## Computed band gap, surface energy and ionisation energy across films with (100) faces that contain sulfur

The following values of band gap, surface energy and ionisation energy were calculated for 9 films with (100) faces that contain sulfur with r2SCAN, using the unnamed code.

```
crystal          crystal structure    film  band gap (eV)  surface energy (J/m²)  ionisation energy (eV)
CoSbS(100)                  Pmn2_1   3.6 Å          0.332                   0.86                    4.95
Cu2GeS3(100)                  Imm2   3.7 Å          1.057                   0.37                    5.04
Bi2SO2(100)                   Pnnm   3.8 Å          2.011                   0.39                    5.15
Cu2GeSe2S(100)              Cmc2_1   5.8 Å          0.918                   0.24                    5.25
CsCSN(100)                    Pnma  12.3 Å          4.849                   0.14                    5.78
CdHg2Se2S(100)              Cmc2_1  12.8 Å          1.090                   0.16                    5.87
InTlS2(100)                 I4/mcm   3.9 Å          1.799                   0.24                    5.91
Mg2ZnCd2S5(100)               Imm2   6.0 Å          2.515                   0.59                    6.12
Mg2CdSeS2(100)              Cmc2_1  12.3 Å          3.125                   0.61                    6.44
```

The band gap ranges from 0.332 eV for CoSbS(100) to 4.849 eV for CsCSN(100). Where the ionisation energy is higher, the band gap is usually larger as well. The tendency does not hold for CdHg2Se2S(100) and Bi2SO2(100). The ionisation energy of CdHg2Se2S(100) is higher, 5.87 eV against 5.15 eV, but its band gap, 1.090 eV, is smaller than that of Bi2SO2(100), 2.011 eV.